**A table of density of states near the Fermi level and change in volume per atom for point defects in crystals that contain copper**

The values in the table are the density of states near the Fermi level and change in volume per atom of 9 point defects in crystals that contain copper, each calculated with PBE in VASP.

```
crystal,crystal structure,defect,DOS within 0.4 eV of the Fermi level (states/eV per atom),change in volume (%)
CuO,P4_2/mmc,"25% Cl, +1% biaxial strain in the (001) plane",0.61,10.257
Al5Cu3,Pm,16.7% Ag,0.33,3.062
Be2Cu,cubic Laves,25% Pd,0.18,2.959
SrCuO2,Cmcm,6.25% P,0.24,2.222
CuAuSnBi,Pmm2,25% Pb,0.41,1.238
Al8Cu3Ir,C222,3.12% Zn,0.39,-0.031
CdCu2,P6_3/mmc,8.33% Ag,0.35,-0.582
CuAg11Sn4,Pmm2,12.5% Ge,0.29,-0.991
ScCu,CsCl type,"W-doped, cell of 32 atoms",0.89,-1.515
```

Knowing the density of states near the Fermi level of a crystal here said little about its change in volume per atom.